Minimum direct gap and mean nearest-neighbour distance of crystals of space group Pnnm that contain oxygen: calculated values

For 9 crystals of space group Pnnm that contain oxygen, the minimum direct gap and mean nearest-neighbour distance were computed at the PBE level with VASP. The values are given in the table. Unlike the other columns, the mean atomic mass was derived from the formula rather than calculated.

```
crystal    minimum direct gap (eV)  mean nearest-neighbour distance (Å)  mean atomic mass (u)
Mg3B2O6                      5.484                                 1.58                 17.32
Al2SiO5                      4.838                                 1.72                 20.26
Ga2SiO5                      3.176                                 1.75                 30.94
GaHO2                        3.136                                 1.42                 25.68
La4N2O3                      2.305                                 2.41                 70.18
WP2O8                        1.746                                 1.57                 33.98
MoP2O8                       1.160                                 1.57                 25.99
PtO2                         0.806                                 2.03                 75.69
GaInCu2O4                    0.472                                 1.92                 46.95
```

The mean nearest-neighbour distance tended to rise with the mean atomic mass. One deviation concerned WP2O8 and Al2SiO5. Although WP2O8 had the higher mean atomic mass, with 33.98 u against 20.26 u, its mean nearest-neighbour distance (1.57 Å) was smaller than that of Al2SiO5 (1.72 Å). The mean nearest-neighbour distance ranged from 1.42 Å for GaHO2 to 2.41 Å for La4N2O3.